The values in the table were obtained from WC calculations in FLEUR and cover the effective hole mass and band gap of 7 crystals that contain oxygen. Before these calculations, the structures were relaxed with PBEsol. The column for mean atomic mass was filled in from the formulas, not from the calculations.

| crystal | structure | mean atomic mass (u) | hole mass (mₑ) | band gap (eV) |
|---|---|---|---|---|
| ZrTiPb2O6 | Fm-3m | 64.95 | 0.442 | 2.34 |
| PbTiO3 | cubic perovskite | 60.61 | 0.401 | 1.58 |
| CeO2 | fluorite | 57.37 | 1.311 | 2.00 |
| GaInO3 | R-3 | 46.51 | 1.734 | 1.66 |
| LuAlGa2O6 | R3 | 43.74 | 1.940 | 3.17 |
| NaCoO2 | R-3m | 28.48 | 4.272 | 0.90 |
| TiO2 | P4_2/mnm | 26.62 | 3.025 | 1.85 |

In this table, the mean atomic mass and the band gap showed no clear relation. The band gap ranged from 0.90 eV for NaCoO2 to 3.17 eV for LuAlGa2O6, so these two crystals had the smallest and the largest band gap in the set.